### Shear modulus, mean nearest-neighbour distance, Poisson's ratio and longitudinal speed of sound for a set of crystals that contain silicon

The data set covers 17 crystals that contain silicon. For each of them the table gives the shear modulus, mean nearest-neighbour distance, Poisson's ratio and longitudinal speed of sound, calculated with MACE-MPA-0 in MACE.

```
crystal      structure  shear modulus (GPa)  mean nearest-neighbour distance (Å)  Poisson's ratio  longitudinal speed of sound (km/s)
Si2GeSn3O12         P2                19.49                                 1.75            0.246                                 3.7
Sr3SiO           Pm-3m                35.58                                 2.73            0.188                                 4.8
Si3Ge3Sn2           Pm                31.17                                 2.47            0.290                                 4.9
Si5Ge4Sn3         P31m                31.62                                 2.48            0.294                                 5.0
GdRu3Si2        P6/mmm                61.36                                 2.56            0.342                                 5.4
Ni7Si2Ge2         P3m1                48.82                                 2.34            0.364                                 5.5
Co3PtSi4          Amm2                65.53                                 2.34            0.325                                 5.5
CoNiSi2Ge2         R3m                49.29                                 2.34            0.346                                 5.8
Ti2NiIrSi2      Pmn2_1                81.41                                 2.46            0.303                                 6.0
Ni6Pd2Si7Ge         Pm                66.40                                 2.32            0.312                                 6.0
ZrHfSi2             Pm               103.46                                 2.58            0.224                                 6.1
Ni3IrSi8        P4/mmm                45.87                                 2.37            0.376                                 6.3
Si7Sn            P-43m                39.58                                 2.42            0.290                                 6.7
LuScSi2O7           C2                69.95                                 1.73            0.301                                 7.2
Mg2SiSnN4         Ama2                71.61                                 1.89            0.285                                 7.6
Si2Ge2SN4O          Cm                75.21                                 1.79            0.243                                 7.7
ZnSiN2            P3m1                87.14                                 1.80            0.276                                 7.8
```

Across this table, the Poisson's ratio shows no clear dependence on the shear modulus. For the 4 crystals that contain oxygen, the Poisson's ratio averages 0.244, against 0.310 for the remaining ones. The Poisson's ratio is highest for Ni3IrSi8, at 0.376, and lowest for Sr3SiO, at 0.188.